For 13 crystals that contain gallium we calculated the formation energy and effective electron mass with AM05, using VASP 6.6.1, and collected the results in the table below.

| crystal | formation energy (eV/atom) | electron mass (mₑ) |
|---|---|---|
| AlGaInAs3 (C222_1) | -0.2969 | 0.04 |
| GaInHgTe4 (I-4) | -0.2804 | 0.07 |
| GaAlAs2 (P-4m2) | -0.3610 | 0.07 |
| GaCuTeS (Cc) | -0.3675 | 0.09 |
| AlGaAu2S4 (I-4) | -0.4188 | 0.09 |
| Ga3In2P5 (R3m) | -0.2973 | 0.12 |
| Ga2CuPS2 (I-4m2) | -0.4888 | 0.13 |
| AlGaInP3 (P3m1) | -0.3568 | 0.13 |
| AlGaSe3 (Cm) | -0.6002 | 0.18 |
| AlGaIn2Se4 (Pm) | -0.4822 | 0.24 |
| Na2AlGaS4 (I-4) | -1.0254 | 0.30 |
| Al3GaOs2 (C2) | -0.4614 | 0.54 |
| Cs2GaBSe6 (P2_1) | -0.6841 | 0.85 |

As a rule, the formation energy is lower where the effective electron mass is larger. This is a tendency, not a strict law. AlGaInP3 and AlGaAu2S4 are an example where the tendency fails: the effective electron mass of AlGaInP3 is larger (0.13 mₑ against 0.09 mₑ), and still its formation energy, -0.3568 eV/atom, is higher than the -0.4188 eV/atom found for AlGaAu2S4. The mean effective electron mass is 0.42 mₑ among the 3 crystals that contain selenium and 0.16 mₑ among the others. Cs2GaBSe6 has the largest effective electron mass in the table, at 0.85 mₑ. The smallest effective electron mass belongs to AlGaInAs3, at 0.04 mₑ.

Keep in mind that these calculations say nothing about whether each crystal can be made. Some have never been made and exist only on paper.